Computed band gap and electron affinity of selected films with (001) faces

For 10 films with (001) faces, the band gap and electron affinity were calculated with GPAW 26.7.0 at the PBE0@PBE level. The results are given in the table. Structural relaxation had been performed with PBE before the calculations reported here.

| crystal | crystal structure | film | band gap (eV) | electron affinity (eV) |
|---|---|---|---|---|
| AgCl(001) | rock salt | 14.0 Å | 3.3 | 3.844 |
| MgF2(001) | rutile | 7.7 Å | 8.8 | 1.235 |
| TlBr(001) | rock salt | 16.9 Å | 4.0 | 2.449 |
| GeO2(001) | Pbcn | 4.8 Å | 5.5 | 4.009 |
| KF(001) | rock salt | 5.4 Å | 7.7 | 0.467 |
| SrI2(001) | Pnma | 4.3 Å | 5.2 | 2.249 |
| TaNO(001) | P2_1/c | 7.7 Å | 3.9 | 4.086 |
| TlCl(001) | rock salt | 13.1 Å | 4.6 | 1.994 |
| ZrO2(001) | P2_1/c | 8.0 Å | 6.6 | 2.158 |
| SiO2(001) | P4_12_12 | 5.3 Å | 6.0 | 3.762 |

Of all entries, TaNO(001) has the largest electron affinity and KF(001) the smallest, with 4.086 eV and 0.467 eV respectively. Crystals with a larger electron affinity tend to have a smaller band gap. Not every pair fits. For GeO2(001) the electron affinity is 4.009 eV and the band gap is 5.5 eV. For TlBr(001) they are 2.449 eV and 4.0 eV. The band gap of GeO2(001) is larger, although its electron affinity is larger. A mean electron affinity of 3.504 eV is obtained for the 4 crystals that contain oxygen, compared with 2.040 eV for the rest.